Mean nearest-neighbour distance and minimum direct gap across crystals that contain magnesium

This page collects 9 crystals that contain magnesium together with their mean nearest-neighbour distance and minimum direct gap, which we calculated with LDA+U using Quantum ESPRESSO.

| crystal | structure | mean nearest-neighbour distance (Å) | minimum direct gap (eV) |
|---|---|---|---|
| Mg5ZnO6 | P-6m2 | 1.991 | 3.10 |
| Mg5CdO6 | P-6m2 | 2.040 | 1.73 |
| MgZnO2 | Pmmn | 2.081 | 3.40 |
| MgZnO2 | R-3m | 2.087 | 3.47 |
| MgZnO2 | P4/mmm | 2.096 | 3.19 |
| MgZn3S4 | P3m1 | 2.311 | 2.34 |
| MgZn3Se4 | P3m1 | 2.428 | 1.46 |
| MgZnSe2 | P6_3mc | 2.448 | 1.65 |
| MgZnTe2 | P6_3mc | 2.644 | 1.34 |

The mean nearest-neighbour distance and the minimum direct gap broadly move in opposite directions here, with a larger mean nearest-neighbour distance typically paired with a smaller minimum direct gap. One exception to this is MgZnO2 (R-3m), which has a larger mean nearest-neighbour distance than Mg5ZnO6 (2.087 Å against 1.991 Å), yet its minimum direct gap of 3.47 eV is larger than the 3.10 eV of Mg5ZnO6.